## The band gap, ionisation energy and electron affinity of films with (001) faces

This table gives the band gap, ionisation energy and electron affinity for 9 films with (001) faces. The values come from calculations with PBE, done in VASP 6.6.1. The geometry of each crystal was relaxed beforehand, using r2SCAN.

```
crystal         crystal structure             film  band gap (eV)  ionisation energy (eV)  electron affinity (eV)
LuVO4(001)                 I4_1/a           11.0 Å          2.541                   7.367                   4.826
HfO2(001)                    Pbca           15.2 Å          3.778                   7.227                   3.449
ZrO2(001)                  P2_1/c           10.3 Å          3.566                   6.999                   3.433
Sc2TaNbO8(001)               Immm           10.3 Å          2.025                   6.962                   4.937
SiO2(001)                  rutile            6.7 Å          2.490                   6.777                   4.288
ZrHfO4(001)               P-42_1m            6.4 Å          3.990                   6.280                   2.291
InI(001)                     Cmcm            9.3 Å          1.812                   5.234                   3.421
Si(001)                   diamond  8.2 Å, H-capped          1.486                   5.146                   3.660
YSc4N5(001)                  I4/m            9.1 Å          0.167                   3.351                   3.184
```

The band gap ranges from 0.167 eV for YSc4N5(001) to 3.990 eV for ZrHfO4(001). The table shows a link between the two properties. A higher ionisation energy mostly comes with a larger band gap. LuVO4(001) and ZrHfO4(001) go against this tendency. The ionisation energy of LuVO4(001) is higher, 7.367 eV against 6.280 eV. Yet its band gap is smaller, 2.541 eV against 3.990 eV. For ZrO2(001) and Sc2TaNbO8(001), the ionisation energy is nearly the same, 6.999 eV against 6.962 eV. The band gap differs clearly, 3.566 eV against 2.025 eV.